This table holds calculated mean nearest-neighbour distance and in-plane Young's modulus for 11 single layers. The calculations used MACE-MPA-0 and were run in MACE 0.3.16.

```json
[
  {"crystal": "Tl2Se", "mean nearest-neighbour distance (Å)": 3.0724, "in-plane Young's modulus (N/m)": 11.49},
  {"crystal": "ZnI2", "mean nearest-neighbour distance (Å)": 2.8764, "in-plane Young's modulus (N/m)": 15.24},
  {"crystal": "InBiPBr", "mean nearest-neighbour distance (Å)": 2.8639, "in-plane Young's modulus (N/m)": 22.89},
  {"crystal": "FeBr2", "mean nearest-neighbour distance (Å)": 2.6442, "in-plane Young's modulus (N/m)": 27.72},
  {"crystal": "Pb2SeS", "mean nearest-neighbour distance (Å)": 2.7576, "in-plane Young's modulus (N/m)": 31.63},
  {"crystal": "Al4TeSeS2", "mean nearest-neighbour distance (Å)": 2.3951, "in-plane Young's modulus (N/m)": 48.20},
  {"crystal": "Al2Ga2TeSeS2", "mean nearest-neighbour distance (Å)": 2.4374, "in-plane Young's modulus (N/m)": 49.29},
  {"crystal": "GeSnSe2S2", "mean nearest-neighbour distance (Å)": 2.5441, "in-plane Young's modulus (N/m)": 57.85},
  {"crystal": "GaSe", "mean nearest-neighbour distance (Å)": 2.4853, "in-plane Young's modulus (N/m)": 63.66},
  {"crystal": "GeSnS4", "mean nearest-neighbour distance (Å)": 2.4702, "in-plane Young's modulus (N/m)": 65.83},
  {"crystal": "NbSeS", "mean nearest-neighbour distance (Å)": 2.5308, "in-plane Young's modulus (N/m)": 66.42}
]
```

- Crystals with a higher in-plane Young's modulus mostly have a smaller mean nearest-neighbour distance.
- An exception: NbSeS has a higher in-plane Young's modulus than Al4TeSeS2 (66.42 N/m against 48.20 N/m), yet its mean nearest-neighbour distance of 2.5308 Å is larger than the 2.3951 Å of Al4TeSeS2.
- GaSe and Al2Ga2TeSeS2 also break the trend. The in-plane Young's modulus is higher for GaSe: 63.66 N/m against 49.29 N/m. The mean nearest-neighbour distance of GaSe is nevertheless larger than that of Al2Ga2TeSeS2, at 2.4853 Å against 2.4374 Å.
- The highest in-plane Young's modulus is found for NbSeS, with 66.42 N/m. The lowest is found for Tl2Se, with 11.49 N/m.